Table of density and mean nearest-neighbour distance for crystals that contain phosphorus

The table covers 7 crystals that contain phosphorus. Each row gives the density and mean nearest-neighbour distance as calculated with PBE in ABINIT.

| crystal | structure | density (g/cm³) | mean nearest-neighbour distance (Å) |
|---|---|---|---|
| Pb2SbPO6 | Fm-3m | 8.5 | 2.0246 |
| Ba2SrBiP | P4/mmm | 5.1 | 3.2261 |
| Ga2In2SbP3 | Cmm2 | 4.7 | 2.5043 |
| Al4Sb2AsP | Pm | 3.7 | 2.4892 |
| Al2InP3 | P3m1 | 3.2 | 2.4078 |
| AlP | rock salt | 3.0 | 2.5352 |
| Na6SbPS8 | P-4 | 2.4 | 2.4847 |

I could not find a consistent link between the mean nearest-neighbour distance and the density in these data. The extremes of the density are Pb2SbPO6 at 8.5 g/cm³ and Na6SbPS8 at 2.4 g/cm³. Split the table into the 3 crystals that contain aluminium and the others: the mean density is 3.3 g/cm³ for the first group and 5.2 g/cm³ for the second. Volumes from PBE usually come out slightly larger than measured ones, which makes the densities slightly too low.